The table below lists the outward shift of the neighbours and density of states near the Fermi level of 19 point defects in crystals that contain titanium, calculated with PBE in the unnamed code.

| crystal | crystal structure | defect | mean outward shift of neighbours (Å) | DOS within 0.4 eV of the Fermi level (states/eV per atom) |
|---|---|---|---|---|
| TiVO4 | Pc | Ti vacancy, cell of 35 atoms | 0.13 | 0.198 |
| ZrTi2C3 | P-3m1 | Zr vacancy, cell of 23 atoms | 0.07 | 0.303 |
| Hf3Ti2N5 | R-3m | Hf vacancy (site 2 of 2), cell of 39 atoms | 0.08 | 0.349 |
| LiTiO2 | I4_1/amd | Li vacancy, cell of 31 atoms | 0.05 | 0.358 |
| Zr3TiN4 | P4/mmm | Zr vacancy (site 1 of 2), +0.75% biaxial strain in the (001) plane, cell of 31 atoms | 0.09 | 0.364 |
| Ti2AlC | P6_3/mmc | Al-on-Ti antisite, cell of 32 atoms | 0.03 | 0.408 |
| ZrTiSi2Ge2 | F222 | Ge-on-Ti antisite, cell of 36 atoms | 0.13 | 0.411 |
| Ti2Si3Ge | C2 | Si-on-Ti antisite (next to 3 Ge and 7 Si), cell of 36 atoms | 0.05 | 0.412 |
| ZrTi5N6 | C2/m | N vacancy (next to 6 Ti), cell of 23 atoms | 0.07 | 0.429 |
| TiSi2 | Fddd | Ti vacancy, +2.4% biaxial strain in the (001) plane, cell of 35 atoms | -0.04 | 0.432 |
| Ti5Nb2N7 | C2/m | N vacancy (site 1 of 4), cell of 41 atoms | 0.06 | 0.438 |
| Ti4Mo4C5 | Cm | Ti vacancy (site 1 of 3), cell of 25 atoms | -0.03 | 0.557 |
| Ti2N | P4_2/mnm | N vacancy, cell of 23 atoms | 0.03 | 0.636 |
| Ti2SiGe | C2/m | Ti vacancy, cell of 31 atoms | -0.06 | 0.643 |
| Ti9WGe6 | Amm2 | Ti vacancy (site 1 of 4), cell of 31 atoms | -0.06 | 0.773 |
| Y3Ti3Al2C2 | P4mm | Al vacancy (8-fold site), cell of 29 atoms | 0.01 | 0.831 |
| YTiSi | P4/nmm | Ti vacancy, cell of 23 atoms | -0.02 | 1.143 |
| Ti6AgAu | Fm-3m | Ag-on-Ti antisite, cell of 32 atoms | 0.00 | 1.558 |
| TiNb | Cmmm | Ti-on-Nb antisite, cell of 32 atoms | 0.03 | 1.729 |

- In most cases, the crystal with the larger outward shift of the neighbours has the lower density of states near the Fermi level.
- Compare the Ti-on-Nb antisite in TiNb and the Ti vacancy in TiSi2: the Ti-on-Nb antisite in TiNb has a larger outward shift of the neighbours, 0.03 Å against -0.04 Å, and still its density of states near the Fermi level of 1.729 states/eV per atom is higher than the 0.432 states/eV per atom of the Ti vacancy in TiSi2.
- Of all entries, the Ti-on-Nb antisite in TiNb has the highest density of states near the Fermi level (1.729 states/eV per atom), while the Ti vacancy in TiVO4 has the lowest (0.198 states/eV per atom).